Crystals of space group R-3m, with calculated Debye temperature, elastic constant C13 and maximum zone-centre phonon frequency without LO shift

The following 12 crystals of space group R-3m were calculated with MACE-MPA-0 in MACE 0.3.16, and the table reports their Debye temperature, elastic constant C13 and maximum zone-centre phonon frequency without LO shift.

```
crystal      elastic Debye temperature (K)  C13 (GPa)  max. phonon at Γ, no LO shift (cm⁻¹)
Li6ZnCd                             244.88          3                                342.65
MgAg                                244.00         33                                213.78
CaZrSb2                             259.63         39                                184.50
Ge3Sn3P8                            234.26         50                                318.62
Mn2CdFe4Sn                          301.46         59                                224.08
CdCN2                               315.10         77                               2036.87
TiNbAl3Co3                          447.98         78                                407.34
Mg2GaIn3O8                          462.51         81                                593.90
Nb2NiIrSi2                          293.24        122                                242.54
Zr2Hf2GeO10                         506.03        198                                607.78
Zr4Ti2NbN7                          634.58        198                                498.24
Zr4NbN5                             575.64        201                                473.47
```

The highest maximum zone-centre phonon frequency without LO shift in the table belongs to CdCN2 (2036.87 cm⁻¹), and the lowest to CaZrSb2 (184.50 cm⁻¹). A higher Debye temperature usually goes with a higher maximum zone-centre phonon frequency without LO shift in this table. A case that does not fit is the comparison of Zr4NbN5 (Debye temperature 575.64 K, maximum zone-centre phonon frequency without LO shift 473.47 cm⁻¹) with CdCN2 (Debye temperature 315.10 K, maximum zone-centre phonon frequency without LO shift 2036.87 cm⁻¹), where the higher Debye temperature is accompanied by a lower maximum zone-centre phonon frequency without LO shift. A second departure is seen for CaZrSb2 relative to Ge3Sn3P8: the Debye temperature of CaZrSb2 is higher, 259.63 K versus 234.26 K, whereas its maximum zone-centre phonon frequency without LO shift is lower, 184.50 cm⁻¹ versus 318.62 cm⁻¹. A mean maximum zone-centre phonon frequency without LO shift of 1002.86 cm⁻¹ is found for the 3 crystals that contain nitrogen, against 348.35 cm⁻¹ for all other entries.